**Crystals that contain gallium: calculated formation energy and Drude plasma energy**

This table covers 11 crystals that contain gallium. The columns give formation energy and Drude plasma energy, calculated with r2SCAN using the unnamed code.

```
crystal   structure  formation energy (eV/atom)  Drude plasma energy (eV)
Ga2SbP         R-3m                      0.0088                      7.62
GaInSb2        C222                      0.0217                      7.58
GaInP2         R-3m                     -0.0482                      6.69
CaGaO        P4/nmm                     -1.8822                      6.23
Ga4CuIr        I422                     -0.2173                      5.85
BaGa3Cu        I4mm                     -0.3895                      5.52
CaAl2Ga2      P-3m1                     -0.2325                      5.01
CaGaN        P4/nmm                     -0.8594                      4.21
Y3GaO         Pm-3m                     -1.5510                      4.00
Ba3GaO        Pm-3m                     -1.2925                      3.25
Sr3GaO        Pm-3m                     -1.3691                      2.98
```

Where the Drude plasma energy is higher, the formation energy is usually higher too. The tendency does not hold for CaGaO and CaGaN. CaGaO has a higher Drude plasma energy (6.23 eV vs. 4.21 eV). Its formation energy is nonetheless lower (-1.8822 eV/atom vs. -0.8594 eV/atom). Ga2SbP has the highest Drude plasma energy in the table, at 7.62 eV. Sr3GaO has the lowest, at 2.98 eV. Averaged over the 4 crystals that contain oxygen, the Drude plasma energy is 4.12 eV. The remaining crystals give 6.07 eV.